# Computed mean nearest-neighbour distance, energy above the bulk and density of states near the Fermi level across sheets that contain tellurium

This section collects mean nearest-neighbour distance, energy above the bulk and density of states near the Fermi level for 8 sheets that contain tellurium. The values are results of PBE+D3(BJ) calculations carried out with VASP 6.6.1.

| crystal | form | mean nearest-neighbour distance (Å) | energy above the bulk (J/m²) | DOS within 0.2 eV of the Fermi level (states/eV per atom) |
|---|---|---|---|---|
| TaNbTe2Se2 | 2 layers | 2.6498 | 0.646 | 0.8 |
| ScNbPTe2 | single layer | 2.6590 | 0.622 | 0.7 |
| PtTe | single layer | 2.6044 | 1.023 | 0.6 |
| MnFeTeSe | 3 layers | 2.4325 | 0.640 | 0.5 |
| GaCuTeS | single layer | 2.3717 | 0.443 | 0.4 |
| ReWTe2S2 | single layer | 2.4942 | 0.543 | 0.4 |
| W2Mo2Te7S | single layer | 2.6613 | 0.593 | 0.3 |
| In3Te4 | single layer | 2.9373 | 0.440 | 0.2 |

- Of all entries, In3Te4 shows the lowest density of states near the Fermi level, 0.2 states/eV per atom, and TaNbTe2Se2 the highest, 0.8 states/eV per atom.
- When the crystals are compared pairwise, the one with the higher density of states near the Fermi level mostly has the higher energy above the bulk too.
- An exception is found in GaCuTeS and W2Mo2Te7S. The density of states near the Fermi level is 0.4 states/eV per atom for GaCuTeS and 0.3 states/eV per atom for W2Mo2Te7S, so GaCuTeS has the higher density of states near the Fermi level, while its energy above the bulk, 0.443 J/m², is lower than that of W2Mo2Te7S, 0.593 J/m².
- The 3 crystals that contain sulfur have a mean density of states near the Fermi level of 0.4 states/eV per atom, the others one of 0.6 states/eV per atom.